# Calculated lattice parameter c, mean nearest-neighbour distance and lattice parameter b of crystals of space group P2/m that contain germanium

Calculated with optB88-vdW in CP2K, the lattice parameter c, mean nearest-neighbour distance and lattice parameter b of 7 crystals of space group P2/m that contain germanium are summarized in the following table.

```
crystal,c (Å),mean nearest-neighbour distance (Å),b (Å)
GeSn3O8,9.5006,2.02,3.215
Hf3GeO8,9.4763,2.01,3.171
Ti3GeO8,9.2003,1.94,2.957
Si3GeO8,8.5819,1.80,2.758
Ge4Te2SeS,7.1788,2.88,4.144
Si3Ge,6.7455,2.37,3.898
GeSeS,6.1885,2.51,3.572
```

- Of all entries, Ge4Te2SeS has the largest lattice parameter b (4.144 Å) and Si3GeO8 the smallest (2.758 Å).
- There is a clear tendency for the lattice parameter b to be larger in crystals whose mean nearest-neighbour distance is larger.
- Exceptions do occur. GeSeS has a larger mean nearest-neighbour distance than Si3Ge (2.51 Å against 2.37 Å), yet its lattice parameter b is smaller (3.572 Å against 3.898 Å).